# Density and volume per atom of crystals that contain indium from calculation

We calculate the density and volume per atom of 17 crystals that contain indium with MACE-MPA-0, using MACE 0.3.16, and collect the results in the table below. Note the difference in origin: the calculations give the other values, while the formula gives the mean atomic mass.

```
crystal            density (g/cm³)  volume per atom (Å³)  mean atomic mass (u)
SrLiIn3P4 (P-43m)             3.88                  26.8                  62.5
AlInBiP (P3m1)                5.60                  28.3                  95.4
ScAl2InN4 (Imma)              5.40                  10.4                  33.7
InCu (P-3m1)                  7.81                  19.0                  89.2
In3AgAu2Sn6 (Cm)              8.47                  25.5                 129.9
Zr4GaIn (P-6m2)               7.16                  21.2                  91.6
GaIn3O6 (Pm)                  6.53                  13.0                  51.0
AlGa2InAs2P2 (Pm)             4.34                  23.6                  61.6
NaInO (P4_222)                3.85                  22.1                  51.3
LuGaIn2O6 (R3)                7.61                  12.4                  57.0
AlGaIn2S6 (Cm)                3.97                  21.7                  51.9
Sr2VInO6 (Fm-3m)              5.54                  13.1                  43.7
AlInAsP (P3m1)                4.15                  24.8                  61.9
MnIn4FeO8 (F-43m)             6.02                  13.7                  49.9
VInO4 (I4_1/a)                5.55                  11.5                  38.3
LaInN2 (P4/mmm)               7.23                  16.2                  70.4
InAg3O2 (Pmma)                6.76                  19.3                  78.4
```

AlInBiP has the largest volume per atom in the table, 28.3 Å³, and ScAl2InN4 has the smallest, 10.4 Å³. As the volume per atom rises, the mean atomic mass tends to rise too. The tendency breaks for AlGa2InAs2P2 and InCu. With 23.6 Å³ against 19.0 Å³, the volume per atom of AlGa2InAs2P2 is larger, yet its mean atomic mass (61.6 u) is lower than that of InCu (89.2 u). The results do not show whether all of these crystals can be made. Some are known only from calculations.